A survey of transverse speed of sound, elastic constant C33 and longitudinal speed of sound in crystals of four elements

The table below lists the calculated transverse speed of sound, elastic constant C33 and longitudinal speed of sound of 13 crystals of four elements. All values were obtained with MACE-MPA-0 in MACE 0.3.16.

| crystal | structure | transverse speed of sound (km/s) | C33 (GPa) | longitudinal speed of sound (km/s) |
|---|---|---|---|---|
| Cs2Rb2Br2O | I4/mmm | 1.3 | 30 | 2.4 |
| KHgAs3O6 | R3 | 1.0 | 53 | 2.6 |
| AlGaIn2Sb4 | R3m | 2.0 | 84 | 3.7 |
| ZrHfTiSe6 | P3m1 | 2.4 | 125 | 4.5 |
| Mn2AlGaIn2 | P4mm | 2.0 | 134 | 3.9 |
| HfTiNb2Si4 | R3m | 3.2 | 176 | 5.7 |
| CoNi2Ru2Si10 | R3m | 2.2 | 243 | 6.1 |
| VMnAsP | P3m1 | 3.7 | 249 | 6.1 |
| La2CdSiO6 | R-3 | 2.4 | 253 | 5.3 |
| Ba2ZrTaO6 | P4/mmm | 3.3 | 279 | 5.9 |
| RbHf2InO6 | P4/mmm | 3.1 | 303 | 5.5 |
| KLaZr2O6 | P4/mmm | 3.9 | 334 | 7.2 |
| KLaHf2O6 | P4/mmm | 3.5 | 343 | 6.2 |

The elastic constant C33 ranges from 30 GPa for Cs2Rb2Br2O to 343 GPa for KLaHf2O6. There is a general tendency for the elastic constant C33 to be higher where the longitudinal speed of sound is higher. One departure from the rule concerns CoNi2Ru2Si10 and RbHf2InO6. Although CoNi2Ru2Si10 has the higher longitudinal speed of sound (6.1 km/s, compared with 5.5 km/s), its elastic constant C33 of 243 GPa is lower than the 303 GPa of RbHf2InO6. HfTiNb2Si4 and La2CdSiO6 form another exception: HfTiNb2Si4 has the higher longitudinal speed of sound (5.7 km/s against 5.3 km/s), yet its elastic constant C33 of 176 GPa is lower than the 253 GPa of La2CdSiO6. Averaged over the 3 crystals that contain lanthanum, the elastic constant C33 is 310 GPa. For the remainder, the average is 168 GPa.